In this table, 12 films with (100) faces that contain oxygen appear with their work function, surface energy and band gap. None of the numbers were measured. All were calculated with PBE in GPAW 26.7.0.

```
crystal,crystal structure,film,work function (eV),surface energy (J/m²),band gap (eV)
BaSrCuO3(100),C2/m,19.5 Å,1.9,0.425,0.000
Sr2RuMoO6(100),I4/m,5.6 Å,4.2,0.753,0.000
LaCuSbO(100),P4/nmm,6.1 Å,2.4,0.616,0.000
Rb3PtO2(100),P4_2/mnm,6.5 Å,2.1,0.355,0.000
IrO2(100),P4_2/mnm,4.5 Å,6.1,1.790,0.000
Hf3WO8(100),Cmmm,6.8 Å,4.3,0.762,0.000
WO2(100),rutile,15.0 Å,5.9,1.433,0.000
CoPdO2(100),R-3m,9.6 Å,4.9,1.035,0.000
Co3NiPd2O6(100),C2/m,14.2 Å,5.0,0.970,0.000
RhIrO4(100),Cmmm,9.6 Å,6.3,1.544,0.000
Sr2CuO3(100),Immm,7.1 Å,2.6,1.169,0.000
Na6PbO5(100),I4mm,3.9 Å,3.5,0.932,0.000
```

Of all entries, IrO2(100) has the highest surface energy (1.790 J/m²) and Rb3PtO2(100) the lowest (0.355 J/m²). As a tendency, surface energy and work function rise together. Entries with a higher surface energy generally show a larger work function. Not every pair follows this. Sr2CuO3(100) has a higher surface energy than Hf3WO8(100), 1.169 J/m² against 0.762 J/m², yet its work function is smaller: 2.6 eV against 4.3 eV.